Crystals of three elements: calculated volume per atom, density and minimum direct gap

The following table summarizes the volume per atom, density and minimum direct gap calculated for 17 crystals of three elements, where every calculation used r2SCAN in VASP.

\begin{tabular}{lrrrr}
\hline
crystal & structure & volume per atom (Å³) & density (g/cm³) & minimum direct gap (eV) \\
\hline
NaBeP & P6\_3/mmc & 17.0 & 2.1 & 2.316 \\
Si4GeSn & Imm2 & 22.6 & 3.7 & 0.606 \\
K2SnF6 & P-3m1 & 15.2 & 3.8 & 6.321 \\
Sc5Al2N7 & C2/m & 10.6 & 4.2 & 1.362 \\
MgCdS2 & P4/mmm & 19.1 & 4.4 & 2.002 \\
CsSnF3 & R3c & 22.8 & 4.5 & 4.170 \\
Mg5Te3Se2 & C2/m & 24.0 & 4.6 & 1.471 \\
ScGaO3 & Cm & 11.3 & 4.8 & 3.527 \\
CsCdI3 & cubic perovskite & 42.8 & 4.9 & 0.566 \\
YSc2N3 & P2\_1/m & 12.5 & 4.9 & 0.422 \\
SnClF & P4/nmm & 19.7 & 4.9 & 3.241 \\
Si2GeN4 & R3m & 8.8 & 5.0 & 3.220 \\
Al2Ga3N5 & I-4m2 & 11.0 & 5.0 & 3.063 \\
Al5InN6 & P4/mmm & 9.1 & 5.1 & 4.254 \\
B2SbAs & P3m1 & 15.9 & 5.7 & 1.232 \\
ZrNF & half-Heusler & 11.6 & 5.9 & 4.253 \\
Ge3Te2Se & C2/m & 25.1 & 6.1 & 0.246 \\
\hline
\end{tabular}

Comparing the volume per atom with the density, we find no clear trend in this table. For any crystal, the density is the quotient of the mean atomic mass and the volume per atom. If the mass is given in u and the volume in Å³, a factor of 1.6605 converts this quotient to g/cm³. Of all entries, Ge3Te2Se shows the highest density, 6.1 g/cm³, and NaBeP the lowest, 2.1 g/cm³.